This entry covers 8 crystals of space group Pmn2_1. Their band gaps come from HSE06 calculations run in the unnamed code. The crystal structures were relaxed with PBEsol before these calculations. Keep in mind that the mean atomic mass comes straight from the formula, not from the calculations.

```json
[
  {"crystal": "CaMgO2", "band gap (eV)": 4.583, "mean atomic mass (u)": 24.1},
  {"crystal": "CsRbPb2I6", "band gap (eV)": 3.143, "mean atomic mass (u)": 139.4},
  {"crystal": "TaNbO5", "band gap (eV)": 3.566, "mean atomic mass (u)": 50.6},
  {"crystal": "Li3VO4", "band gap (eV)": 5.709, "mean atomic mass (u)": 17.0},
  {"crystal": "Li3PO4", "band gap (eV)": 7.942, "mean atomic mass (u)": 14.5},
  {"crystal": "CsRbPb2Cl6", "band gap (eV)": 4.194, "mean atomic mass (u)": 84.5},
  {"crystal": "CsRbPb2Br6", "band gap (eV)": 3.649, "mean atomic mass (u)": 111.2},
  {"crystal": "GaCuS2", "band gap (eV)": 0.000, "mean atomic mass (u)": 49.3}
]
```

The largest band gap belongs to Li3PO4, and the smallest to GaCuS2. A larger band gap tends to come with a lower mean atomic mass in this table. CsRbPb2Br6 and GaCuS2 go against this: CsRbPb2Br6 has a band gap of 3.649 eV and GaCuS2 one of 0.000 eV, but the mean atomic mass is 111.2 u for CsRbPb2Br6 and 49.3 u for GaCuS2, so that of CsRbPb2Br6 is higher.